Values of maximum zone-centre phonon frequency without LO shift, minimum direct gap and density were computed with r2SCAN in GPAW for 17 crystals that contain selenium. They are listed below.

```
crystal             max. phonon at Γ, no LO shift (cm⁻¹)  minimum direct gap (eV)  density (g/cm³)
Sc2BeP2Se (P-6m2)                                    922                      1.7             2.97
MgZnSe2 (P-6m2)                                      329                      0.5             4.37
Mg3ZnTeSe2S (Amm2)                                   327                      1.4             3.62
MgZn2HgSe4 (Pmm2)                                    309                      1.3             5.54
MgScSe2I (I-4m2)                                     293                      2.3             3.96
NaGaSe2 (I4/mcm)                                     290                      2.2             4.50
BaSe3 (P-42_1m)                                      254                      1.4             5.35
MgHgTeSe (R3m)                                       244                      0.7             5.77
LiSbSe2 (Cm)                                         233                      0.4             4.89
CuAgSe (Cmcm)                                        217                      0.2             6.88
Na3BiSe4 (I-43m)                                     214                      0.4             4.60
Zn3HgTe2Se2 (Pmm2)                                   210                      0.8             6.22
InAgSe2 (P-4m2)                                      210                      0.2             5.64
ZnHgSe2 (R3m)                                        210                      0.3             6.76
InCd2AgSe4 (I-42m)                                   205                      0.6             5.58
ZnCd2Te2Se (P3m1)                                    190                      0.9             5.64
ZnHgTeSe (R3m)                                       174                      0.2             6.80
```

For most crystals in the table, a higher maximum zone-centre phonon frequency without LO shift corresponds to a lower density. This does not hold for CuAgSe and ZnCd2Te2Se: CuAgSe has the higher maximum zone-centre phonon frequency without LO shift of the two, 217 cm⁻¹ compared with 190 cm⁻¹, while its density of 6.88 g/cm³ is higher than the 5.64 g/cm³ of ZnCd2Te2Se. Na3BiSe4 and Zn3HgTe2Se2 differ little in maximum zone-centre phonon frequency without LO shift (214 cm⁻¹ against 210 cm⁻¹) but clearly in density (4.60 g/cm³ against 6.22 g/cm³).